# Computed minimum optical phonon frequency, band gap and mean nearest-neighbour distance of selected crystals that contain scandium

We calculated the minimum optical phonon frequency, band gap and mean nearest-neighbour distance of 6 crystals that contain scandium with PBE, using VASP. The table shows the results.

| crystal | structure | min. optical phonon at Γ (cm⁻¹) | band gap (eV) | mean nearest-neighbour distance (Å) |
|---|---|---|---|---|
| ScGe4Sn3 | Pm-3m | -55.5 | 0.000 | 2.88 |
| ScGa2Au | Heusler | 77.6 | 0.000 | 2.86 |
| ScZn3B | Pm-3m | -137.6 | 0.000 | 2.29 |
| Sc5InN6 | P2/m | 120.5 | 0.537 | 2.25 |
| Sc3GaN4 | Pmm2 | -78.4 | 1.107 | 2.08 |
| ScTaAl2O7 | Cmmm | -286.9 | 1.990 | 1.94 |

As a tendency, the band gap decreases as the mean nearest-neighbour distance increases, so crystals with a larger mean nearest-neighbour distance mostly show a smaller band gap.

The table reports imaginary phonon frequencies with a minus sign. A structure with such a frequency is not stable in this form.